**Estimated Vickers hardness and volume per atom of crystals of space group I-4m2 that contain nitrogen**

This table contains 10 crystals of space group I-4m2 that contain nitrogen. Their estimated Vickers hardness and volume per atom were not taken from experiment but calculated with PET-OMat-S in UPET.

```
crystal    estimated Vickers hardness (GPa)  volume per atom (Å³)
GaB2PN2                                22.9                  9.74
Al2InB5N8                              19.7                  8.29
Al3P2N                                  9.1                 16.77
AlGa2P2N                                8.6                 17.49
Ga3As2N                                 7.3                 19.14
AlGa2As2N                               7.0                 19.07
Al2InAs2N                               5.4                 19.67
In3As2N                                 4.3                 24.36
In5As2N3                                4.2                 20.79
In5As4N                                 4.1                 26.35
```

In general, a larger volume per atom goes with a lower estimated Vickers hardness in this table, although the relation does not hold for every pair. Against this tendency, the estimated Vickers hardness of GaB2PN2 (22.9 GPa) is higher than that of Al2InB5N8 (19.7 GPa), even though the volume per atom of GaB2PN2 (9.74 Å³) is larger than that of Al2InB5N8 (8.29 Å³). A mean volume per atom of 21.56 Å³ is obtained for the 6 crystals that contain arsenic, compared with 13.07 Å³ for the others.